Calculated minimum direct gap and mean nearest-neighbour distance of films that contain sulfur

We collect here the minimum direct gap and mean nearest-neighbour distance of 18 films that contain sulfur. Each value was computed with LDA using CP2K 2026.2.

```
crystal,crystal structure,film,minimum direct gap (eV),mean nearest-neighbour distance (Å)
CdS(10-10),NiAs type,9.9 Å,0.629,2.66
GeSnS2(010),Cm,5.9 Å,0.660,2.40
Ge2TeS(010),Cm,8.0 Å,0.777,2.51
Ge3TeSeS(010),Cm,9.9 Å,0.801,2.49
PbS(110),rock salt,12.5 Å,0.843,2.71
Cu6Ag2SO3(0001),–,"12 Å, S at the surface",0.975,1.91
Zn3Hg2SeS4(010),Imm2,5.9 Å,1.066,2.34
Zn7Al7Sb2P5S7(11-20),–,"13 Å, Sb at the surface",1.712,2.31
ZnAlPS(11-20),–,"13 Å, P at the surface",1.921,2.29
CdZnS2(11-20),R3m,7.9 Å,2.002,2.33
Ti2SO3(001),–,"9 Å, S at the surface",2.086,1.89
Zn3Cd2Se2S3(11-20),R3m,5.9 Å,2.104,2.33
Zn2SeS(11-20),R3m,7.8 Å,2.177,2.29
KSClO3(001),–,"7 Å, S at the surface",2.194,1.75
ZnS(10-10),wurtzite,13.1 Å,2.211,2.26
Cd2SeS(11-20),P3m1,4.2 Å,2.277,2.47
K3S2Cl3O7(010),–,"8 Å, S at the surface",3.367,1.79
Si3S2O4(100),–,"8 Å, S at the surface",4.786,1.72
```

In most cases, a larger minimum direct gap goes with a smaller mean nearest-neighbour distance. The trend does not hold for Cd2SeS(11-20) relative to Cu6Ag2SO3(0001). The minimum direct gap is larger for Cd2SeS(11-20) (2.277 eV) than for Cu6Ag2SO3(0001) (0.975 eV). The mean nearest-neighbour distance of Cd2SeS(11-20) (2.47 Å) is nonetheless larger than that of Cu6Ag2SO3(0001) (1.91 Å). KSClO3(001) and ZnS(10-10) have nearly the same minimum direct gap, 2.194 eV and 2.211 eV. Their mean nearest-neighbour distances differ clearly, at 1.75 Å and 2.26 Å. A mean minimum direct gap of 0.746 eV is found for the 3 crystals that contain germanium. The other crystals give a mean of 2.023 eV. At 4.786 eV, the minimum direct gap of Si3S2O4(100) is the largest in the set. At 0.629 eV, that of CdS(10-10) is the smallest.